Calculated maximum zone-centre phonon frequency without LO shift and formation energy across crystals of space group Cm

The table below collects the calculated maximum zone-centre phonon frequency without LO shift and formation energy of 6 crystals of space group Cm, obtained with PBEsol in VASP. The mean atomic mass in the table is not a result of the calculations but follows from the formula.

| crystal | max. phonon at Γ, no LO shift (cm⁻¹) | formation energy (eV/atom) | mean atomic mass (u) |
|---|---|---|---|
| Au2HgSiTe3S | 479.13 | -0.064 | 130 |
| Al4SbAs3 | 360.01 | -0.330 | 57 |
| ScAl2GaN4 | 706.15 | -1.282 | 28 |
| Cu2HgSiTe3S | 438.82 | -0.153 | 96 |
| ZnSnTe2 | 148.38 | -0.222 | 110 |
| MgZnCdO3 | 537.43 | -1.729 | 42 |

Of the crystals listed, Au2HgSiTe3S has the highest formation energy, -0.064 eV/atom, and MgZnCdO3 the lowest, -1.729 eV/atom. In general, a higher formation energy goes together with a higher mean atomic mass, though not in every case. Against this tendency, ScAl2GaN4 has a higher formation energy than MgZnCdO3 (-1.282 eV/atom against -1.729 eV/atom) but a lower mean atomic mass (28 u against 42 u).